For 6 crystals that contain nickel, the degrees of spin polarisation near the Fermi level were calculated with r2SCAN using VASP 6.6.1. The results are given below. The crystal structures had been relaxed beforehand with PBEsol. The column of mean atomic mass follows from composition alone.

| crystal | degree of spin polarisation (%) | mean atomic mass (u) |
|---|---|---|
| Ni3Au (Cu3Au type) | 79.2 | 93.26 |
| YCoNi4 (Cmmm) | 56.0 | 63.77 |
| Co2NiIr (P-6m2) | 55.6 | 92.19 |
| MnCoNi (P3m1) | 50.0 | 57.52 |
| NiCu (WC type) | 42.1 | 61.12 |
| La2AlNiO6 (P4/mmm) | 9.9 | 45.95 |

- The degree of spin polarisation near the Fermi level ranges from 9.9 % for La2AlNiO6 to 79.2 % for Ni3Au.
- The degree of spin polarisation near the Fermi level is mostly higher where the mean atomic mass is higher, though not in every case.
- The tendency does not hold for Co2NiIr and YCoNi4. Although Co2NiIr has the higher mean atomic mass, 92.19 u compared with 63.77 u, its degree of spin polarisation near the Fermi level of 55.6 % is lower than the 56.0 % of YCoNi4.